Crystals that contain gallium and their calculated minimum direct gaps

Calculations with r2SCAN+D3(BJ) in VASP yielded the minimum direct gaps of 11 crystals that contain gallium, which are listed below. All structures used here were relaxed beforehand with PBE. The values of the mean atomic mass derive from the formula of each crystal, not from the calculations.

| crystal | structure | mean atomic mass (u) | minimum direct gap (eV) |
|---|---|---|---|
| Ga2InAs3 | Imm2 | 79.8 | 0.2 |
| Ga4SbAs3 | I-42m | 78.2 | 0.3 |
| GaInN2 | R3m | 53.1 | 0.4 |
| AlGaIn2N4 | P3m1 | 47.8 | 0.7 |
| Ga4As3P | I-42m | 66.8 | 0.9 |
| AlGaIn2P4 | P3m1 | 56.3 | 1.0 |
| AlGa3In3P7 | R3m | 57.0 | 1.1 |
| AlGaIn2N4 | Cm | 47.8 | 1.1 |
| GaInSn2O6 | R3 | 51.8 | 1.8 |
| Ga3AlN4 | R-3m | 36.5 | 2.0 |
| Ga2SiO5 | Pnnm | 30.9 | 3.8 |

Of all entries, Ga2SiO5 shows the largest minimum direct gap, 3.8 eV, and Ga2InAs3 the smallest, 0.2 eV. In general, a higher mean atomic mass is accompanied by a smaller minimum direct gap. An exception is AlGa3In3P7: its mean atomic mass (57.0 u) is higher than that of AlGaIn2N4 (P3m1) (47.8 u), yet its minimum direct gap (1.1 eV) is larger than that of AlGaIn2N4 (P3m1) (0.7 eV). The 3 crystals that contain arsenic have a mean minimum direct gap of 0.5 eV, compared with 1.5 eV for the remainder.